## Calculated effective hole mass, effective electron mass and band gap for crystals that contain selenium

I ran r2SCAN+rVV10 calculations in VASP on 9 crystals that contain selenium, and the table below collects their effective hole mass, effective electron mass and band gap. All calculations start from structures relaxed with r2SCAN. Mean atomic masses come from the chemical formulas and are not part of the computed results.

| crystal | structure | hole mass (mₑ) | electron mass (mₑ) | mean atomic mass (u) | band gap (eV) |
|---|---|---|---|---|---|
| CaY2Se4 | spinel | 0.740 | 0.50 | 76.25 | 2.6 |
| Ge2SeS | P4/nmm | 0.102 | 0.14 | 64.07 | 0.7 |
| ZnGa4CdSe8 | C2 | 0.374 | 0.16 | 77.75 | 1.9 |
| Cd4Te3Se | P3m1 | 0.229 | 0.09 | 113.93 | 0.8 |
| Cd5TeSe2S2 | I-4m2 | 0.280 | 0.10 | 91.17 | 0.9 |
| Al4SeC2S | I-4 | 0.460 | 0.31 | 30.37 | 1.8 |
| MgZnSe2 | R3m | 0.372 | 0.15 | 61.91 | 2.2 |
| Cd4TeSe2S | P3m1 | 0.254 | 0.09 | 95.91 | 0.4 |
| Bi2Sb2Te4SeS | Cm | 0.417 | 0.16 | 128.29 | 0.7 |

Mean effective electron mass: 0.11 mₑ for the 4 crystals that contain cadmium, 0.25 mₑ for all others. On the whole, the effective electron mass follows the effective hole mass: a larger effective hole mass mostly comes with a larger effective electron mass. I note an exception in Cd4TeSe2S and Ge2SeS. The effective hole mass is 0.254 mₑ for Cd4TeSe2S and 0.102 mₑ for Ge2SeS, and the effective electron mass is 0.09 mₑ and 0.14 mₑ, so the effective electron mass of Cd4TeSe2S is smaller. Whether each crystal here can actually be made is beyond what these calculations show. Some exist only on paper.